Listed below are 8 molybdenum vacancies in crystals that contain sulfur with their density of states near the Fermi level, outward shift of the neighbours and defect formation energy, all calculated with PBE+D3(BJ) using the unnamed code.

\begin{tabular}{lrrrrr}
\hline
crystal & crystal structure & defect & DOS within 0.4 eV of the Fermi level (states/eV per atom) & mean outward shift of neighbours (Å) & defect formation energy (eV) \\
\hline
NbMoSe2S2 & P3m1 & Mo vacancy, cell of 23 atoms & 0.6 & 0.029 & 5.5 \\
NbMoS4 & P-6m2 & Mo vacancy, +3\% biaxial strain in the (0001) plane, cell of 23 atoms & 0.6 & 0.123 & 5.8 \\
TiTaMo2S8 & Pmm2 & Mo vacancy (site 2 of 2), cell of 23 atoms & 0.5 & 0.059 & 5.5 \\
NbWMo2S8 & Imm2 & Mo vacancy, cell of 23 atoms & 0.4 & 0.063 & 6.4 \\
TaWMo2S8 & Imm2 & Mo vacancy, cell of 23 atoms & 0.4 & 0.061 & 6.4 \\
WMo3Te7S & Pm & Mo vacancy (site 2 of 3), cell of 47 atoms & 0.4 & -0.058 & 2.3 \\
ReMo3S8 & Pmm2 & Mo vacancy (site 2 of 3), cell of 23 atoms & 0.4 & -0.077 & 4.7 \\
VWMo2S8 & Cm & Mo vacancy (site 1 of 2), cell of 23 atoms & 0.3 & 0.031 & 5.7 \\
\hline
\end{tabular}

The defect formation energy is almost equal for the Mo vacancy in NbMoS4 and the Mo vacancy in VWMo2S8, at 5.8 eV and 5.7 eV. Their outward shifts of the neighbours differ clearly, at 0.123 Å and 0.031 Å. Most crystals with a higher defect formation energy also show a larger outward shift of the neighbours. Compared with the Mo vacancy in NbMoS4, the Mo vacancy in TaWMo2S8 goes against the tendency. Its defect formation energy is higher (6.4 eV against 5.8 eV), but its outward shift of the neighbours is smaller (0.061 Å against 0.123 Å).